## Mean nearest-neighbour distance and minimum direct gap of crystals of three elements

Below are 9 crystals of three elements. Their mean nearest-neighbour distance and minimum direct gap were calculated with HSE06. The program was VASP 6.6.1. Note the difference between the columns. The mean atomic mass follows from the formula, not from the calculations.

| crystal | structure | mean nearest-neighbour distance (Å) | minimum direct gap (eV) | mean atomic mass (u) |
|---|---|---|---|---|
| Ba2HfSe4 | I4/mmm | 2.7782 | 1.365 | 110 |
| MgPb2S3 | Immm | 2.7437 | 1.901 | 89 |
| MgZnTe2 | Pmc2_1 | 2.6967 | 2.520 | 86 |
| CaHfN2 | R-3m | 2.2889 | 2.347 | 62 |
| Mg4TeSe3 | Pm-3m | 2.7942 | 1.998 | 58 |
| K3TeF | Pm-3m | 2.8641 | 3.286 | 53 |
| ZnGeO3 | R-3 | 1.8951 | 4.636 | 37 |
| MgZn2O3 | P-3m1 | 2.1205 | 3.662 | 34 |
| MgBe2N2 | P-3m1 | 1.8463 | 6.637 | 14 |

Crystals with a larger minimum direct gap mostly have a smaller mean nearest-neighbour distance. Not every pair follows the trend. For K3TeF, the minimum direct gap is 3.286 eV and the mean nearest-neighbour distance is 2.8641 Å. For MgPb2S3, they are 1.901 eV and 2.7437 Å. So K3TeF has the larger minimum direct gap but the larger mean nearest-neighbour distance. K3TeF has the largest mean nearest-neighbour distance, with 2.8641 Å. MgBe2N2 has the smallest, with 1.8463 Å.